The following table contains elastic constant C44, longitudinal speed of sound, lattice parameter c and formation energy for 9 crystals of space group P-4m2 that contain molybdenum. The values were calculated with the unnamed plane-wave code at the PBEsol level.

<table>
<tr><th>crystal</th><th>C44 (GPa)</th><th>longitudinal speed of sound (km/s)</th><th>c (Å)</th><th>formation energy (eV/atom)</th></tr>
<tr><td>VAl2Mo5</td><td>111.72</td><td>6.951</td><td>4.850</td><td>-0.25</td></tr>
<tr><td>TiPt2Mo5</td><td>71.92</td><td>5.643</td><td>4.962</td><td>-0.25</td></tr>
<tr><td>TiIr2Mo5</td><td>87.62</td><td>5.946</td><td>4.908</td><td>-0.24</td></tr>
<tr><td>Al2RuMo5</td><td>102.56</td><td>6.757</td><td>4.914</td><td>-0.22</td></tr>
<tr><td>Al2WMo5</td><td>112.91</td><td>6.516</td><td>4.947</td><td>-0.22</td></tr>
<tr><td>TaPt2Mo5</td><td>64.77</td><td>5.391</td><td>5.022</td><td>-0.19</td></tr>
<tr><td>TaIr2Mo5</td><td>87.21</td><td>5.686</td><td>4.993</td><td>-0.17</td></tr>
<tr><td>NbIr2Mo5</td><td>87.20</td><td>5.889</td><td>4.971</td><td>-0.16</td></tr>
<tr><td>Al2W5Mo</td><td>123.03</td><td>5.596</td><td>4.927</td><td>-0.10</td></tr>
</table>

Among the crystals listed, Al2W5Mo has the highest elastic constant C44, at 123.03 GPa, and TaPt2Mo5 the lowest, at 64.77 GPa. The elastic constant C44 is mostly lower where the lattice parameter c is larger. Against this trend, the elastic constant C44 of Al2WMo5 (112.91 GPa) is higher than that of TiIr2Mo5 (87.62 GPa), even though the lattice parameter c of Al2WMo5 (4.947 Å) is larger than that of TiIr2Mo5 (4.908 Å). Averaged over the 4 crystals that contain aluminium, the elastic constant C44 is 112.56 GPa. For the other crystals the average is 79.74 GPa.